The table below lists the refractive index, density and static permittivity of 12 crystals of space group Cm, calculated with r2SCAN in the unnamed plane-wave code.

```
crystal,long-wavelength refractive index,density (g/cm³),static relative permittivity
YAlGa4N6,2.336,5.45,10.95
HfTiO4,2.122,6.05,39.12
La2C2SO,2.196,4.59,19.69
HfSnO4,1.926,6.99,10.53
Mg4BeCdTe6,2.369,4.27,8.08
Mg3Be2CdTe6,2.443,4.48,8.43
Ga3InTe2S4,2.395,4.26,8.47
Mg2Cd2Te3S,2.416,4.55,8.85
Zn3CdSeS3,2.372,4.62,8.85
Sc2AlIn3N6,2.494,5.30,11.40
YScAlGaN4,2.664,5.00,22.00
Zn2AlAgSO3,2.182,5.19,9.65
```

The density ranges from 4.26 g/cm³ for Ga3InTe2S4 to 6.99 g/cm³ for HfSnO4. Sorting the table by density shows the static permittivity mostly increasing along with it. The rule does not hold for every pair. Although HfSnO4 has the higher density (6.99 g/cm³, compared with 5.00 g/cm³ for YScAlGaN4), its static permittivity of 10.53 is lower than the 22.00 of YScAlGaN4.